**Band gap and ionisation energy for a set of films with (11-20) faces**

Using VASP with HSE06, we calculated the band gap and ionisation energy of 17 films with (11-20) faces. The results are tabulated here. Geometry relaxation had been carried out with PBE before these calculations.

```
crystal            crystal structure                    film  band gap (eV)  ionisation energy (eV)
ZnBeO2(11-20)                   P3m1                   4.5 Å            4.3                     7.3
LiMgH3(11-20)                    R3c                   7.4 Å            4.0                     6.1
Mg5Se2S3(11-20)                  R3m                   4.1 Å            3.9                     6.9
Al2PN(11-20)                    P3m1                   3.5 Å            3.6                     6.4
Al4C3(11-20)                    R-3m                   6.7 Å            2.2                     5.2
InSb(11-20)                 wurtzite                   4.7 Å            2.0                     5.4
Pb2TeSe(11-20)                  R-3m                   4.5 Å            1.9                     5.2
InAlSb2(11-20)                  P3m1                   9.1 Å            1.6                     5.3
AlInBiSb(11-20)                  R3m                   4.6 Å            1.6                     5.1
ScInN2(11-20)                   R-3m                   9.9 Å            1.3                     4.8
AlIn4As2P3(11-20)                R3m                   6.3 Å            1.2                     5.6
InN(11-20)                  wurtzite                   9.0 Å            1.1                     6.0
NaCrSe2(11-20)                     –  8 Å, Na at the surface            1.1                     5.1
CaMg2Bi2(11-20)                P-3m1                   9.6 Å            1.1                     4.4
SrCaAl4Si4(11-20)                  –  8 Å, Sr at the surface            0.8                     3.7
NaCr2HgSe4(11-20)                  –  8 Å, Hg at the surface            0.8                     5.9
Mg3Bi2(11-20)                  P-3m1                   9.4 Å            0.5                     4.3
```

Crystals with a higher ionisation energy tend to have a larger band gap as well. An exception is NaCr2HgSe4(11-20), whose ionisation energy of 5.9 eV exceeds that of AlInBiSb(11-20) (5.1 eV), yet whose band gap (0.8 eV) is smaller than that of AlInBiSb(11-20) (1.6 eV). For LiMgH3(11-20) and InN(11-20), the ionisation energies almost coincide at 6.1 eV and 6.0 eV, while the band gaps are 4.0 eV and 1.1 eV.